The change in volume per atom and distance to the site's neighbours in this table come from MACE-MPA-0 calculations in MACE and cover 7 point defects in crystals that contain magnesium.

| crystal | crystal structure | defect | change in volume (%) | mean distance to neighbours (Å) |
|---|---|---|---|---|
| MgZrCu2C2 | P4/mmm | 25% N | −2.01 | 1.93 |
| MgO | rock salt | Be-doped, cell of 54 atoms | −0.24 | 2.12 |
| La2MgGeO6 | R-3 | Bi-doped, cell of 70 atoms | 3.32 | 2.24 |
| MgCo2S4 | spinel | As-doped, cell of 28 atoms | 1.06 | 2.41 |
| MgZnCd2TeS3 | Pm | Tl-doped, cell of 32 atoms | 1.13 | 2.79 |
| Mg2SnSe3 | Immm | Ga-doped, cell of 30 atoms | −1.67 | 2.90 |
| Li3Mg3Hg2 | P-6m2 | Cu-doped, cell of 24 atoms | −1.86 | 2.94 |

The largest distance to the site's neighbours in the table belongs to Cu-doped Li3Mg3Hg2 (2.94 Å), the smallest to MgZrCu2C2 with 25% N (1.93 Å). Distance to the site's neighbours does not follow change in volume per atom in any obvious way in these data.